Surface energy and mean nearest-neighbour distance for a set of films with (100) faces that contain oxygen

The table lists 8 films with (100) faces that contain oxygen together with their surface energy and mean nearest-neighbour distance, calculated with rigid-ion Morse in LAMMPS 22 Jul 2025.

```
crystal,crystal structure,film,surface energy (J/m²),mean nearest-neighbour distance (Å)
ZrO2(100),I4_1/amd,8.1 Å,2.037,2.051
MgZnO2(100),Ama2,11.5 Å,1.341,1.942
MgGeO3(100),Pnma,10.3 Å,1.874,1.870
SiGeO4(100),P-42_1m,4.4 Å,1.190,1.608
SnO2(100),rutile,7.2 Å,2.193,1.990
CaTiO3(100),Pnma,10.9 Å,1.690,1.985
ZrSiO4(100),I-4m2,7.5 Å,1.659,1.794
Ca2SnO4(100),Pbam,14.3 Å,1.705,2.120
```

The largest mean nearest-neighbour distance in the table belongs to Ca2SnO4(100), with 2.120 Å, and the smallest to SiGeO4(100), with 1.608 Å. A larger mean nearest-neighbour distance goes, as a rule, with a higher surface energy. An exception is CaTiO3(100) compared with MgGeO3(100). Although CaTiO3(100) has the larger mean nearest-neighbour distance, 1.985 Å against 1.870 Å, its surface energy of 1.690 J/m² is lower than the 1.874 J/m² of MgGeO3(100). With almost equal mean nearest-neighbour distance, at 1.990 Å for SnO2(100) and 1.985 Å for CaTiO3(100), the two crystals differ distinctly in surface energy, at 2.193 J/m² and 1.690 J/m² respectively.